The table lists band gap, electron affinity and ionisation energy for 6 single layers that contain phosphorus. All values were calculated with LDA in Quantum ESPRESSO 7.5. Before these calculations, each structure was relaxed with PBEsol.

\begin{tabular}{lrrr}
\hline
crystal & band gap (eV) & electron affinity (eV) & ionisation energy (eV) \\
\hline
PbPS3 & 2.04 & 4.19 & 6.228 \\
SiP & 1.63 & 4.29 & 5.920 \\
PbPSe3 & 1.41 & 4.38 & 5.789 \\
Si3AsP2 & 1.47 & 4.29 & 5.759 \\
Si3As2P & 1.37 & 4.20 & 5.568 \\
PbPTe3 & 1.00 & 4.29 & 5.293 \\
\hline
\end{tabular}

PbPS3 has the highest ionisation energy in the table, 6.228 eV. PbPTe3 has the lowest ionisation energy, 5.293 eV. Sort the rows by ionisation energy, and the band gap mostly rises along with it. PbPSe3 breaks the tendency. With 5.789 eV, its ionisation energy is higher than the 5.759 eV of Si3AsP2. Its band gap of 1.41 eV is smaller than the 1.47 eV of Si3AsP2.